Calculated band gaps for crystals that contain phosphorus

We calculate the band gaps of 11 crystals that contain phosphorus with HSE06@PBE in GPAW and collect the values in the table below. A relaxation with r2SCAN provides the crystal structures used here. The mean atomic mass does not come from the calculations. It follows from the formula.

```
crystal	structure	band gap (eV)	mean atomic mass (u)
GaIn2P3	Imm2	1.544	65.38
In6AsP5	C222	1.044	76.56
Al4BP5	Cm	1.941	27.36
P3N5	Imm2	4.164	20.37
Al2Ga3InP6	P3m1	1.886	46.98
AlIn3P2O10	P1	3.514	37.09
Ag6AsPO6	R3	2.316	60.65
Al2In3As3P2	Cm	1.535	68.51
Al5GaP6	Cm	2.287	32.54
Ag2SbPS6	Cm	1.665	56.08
Ca3P2O8	R-3m	7.544	23.86
```

In6AsP5 shows the smallest band gap, 1.044 eV, and Ca3P2O8 the largest, 7.544 eV. Crystals with a higher mean atomic mass mostly have a smaller band gap. AlIn3P2O10 and Al4BP5 go against this tendency: AlIn3P2O10 has the higher mean atomic mass (37.09 u against 27.36 u), yet its band gap is larger (3.514 eV against 1.941 eV).